Calculations with PBE in GPAW gave the density and mean nearest-neighbour distance listed here for 13 crystals of space group P3m1 that contain carbon. The mean atomic mass was not a calculated result but followed from the formula.

| crystal | mean atomic mass (u) | density (g/cm³) | mean nearest-neighbour distance (Å) |
|---|---|---|---|
| VSi2C3 | 23.9 | 3.6 | 1.908 |
| Ta2Nb4C3N3 | 67.6 | 10.3 | 2.204 |
| TaSi3C4 | 39.2 | 5.6 | 1.932 |
| Ta3W3C4 | 114.2 | 15.3 | 2.165 |
| Si3Ge3Sn2C2 | 56.4 | 4.8 | 2.204 |
| ZrSi7C8 | 24.0 | 3.6 | 1.921 |
| Ta4VWC6 | 85.9 | 13.2 | 2.196 |
| Si6Ge5C | 45.3 | 3.7 | 2.296 |
| HfSi4C5 | 35.1 | 5.0 | 1.926 |
| Ta3Mo3C4 | 87.9 | 11.8 | 2.161 |
| Si5PbC6 | 35.0 | 4.9 | 1.913 |
| Si5Ge5C2 | 44.0 | 4.0 | 2.179 |
| TaSi5C6 | 32.8 | 4.9 | 1.920 |

On the whole, the mean nearest-neighbour distance rose with the mean atomic mass, though not in every case. This did not hold for Ta3W3C4 and Si6Ge5C. Ta3W3C4 had a higher mean atomic mass (114.2 u, against 45.3 u for Si6Ge5C), and yet its mean nearest-neighbour distance was smaller: 2.165 Å against 2.296 Å. The tendency also failed for Ta3Mo3C4 and Si3Ge3Sn2C2. Here Ta3Mo3C4 was the crystal with the higher mean atomic mass, 87.9 u compared with 56.4 u, and still its mean nearest-neighbour distance was smaller than that of Si3Ge3Sn2C2: 2.161 Å against 2.204 Å. For mean nearest-neighbour distance, the extremes were Si6Ge5C at 2.296 Å and VSi2C3 at 1.908 Å. PBE tends to overestimate volumes slightly, so the densities it gives are usually a little low.